For 7 crystals that contain bromine, the table reports the band gaps. These are calculated values: ABINIT 10.8.3 was used with WC throughout. The geometries were not relaxed with the method used for the values here, but with PBEsol. The mean atomic mass needs no calculation. It is given by the formula of each crystal.

```
crystal             structure  mean atomic mass (u)  band gap (eV)
Cs2NaScBr6              Fm-3m                    81            3.2
CsBrF                  I4/mmm                    77            2.6
CsRbZrI3Br3                C2                   103            1.8
CsPbBr3      cubic perovskite                   116            1.4
LiPbBr3      cubic perovskite                    91            1.4
TlGeI2Br                   Cm                   122            0.8
CsRbSnI3Br3                C2                   106            0.6
```

The largest band gap in the table belongs to Cs2NaScBr6, at 3.2 eV. The smallest belongs to CsRbSnI3Br3, at 0.6 eV. The band gap and the mean atomic mass tend to run in opposite directions here: a larger band gap usually comes with a lower mean atomic mass. Compare Cs2NaScBr6 with CsBrF. Although Cs2NaScBr6 has the larger band gap (3.2 eV, against 2.6 eV for CsBrF), its mean atomic mass of 81 u is higher than the 77 u of CsBrF.

It is common for WC to give band gaps that are smaller than those found in measurements.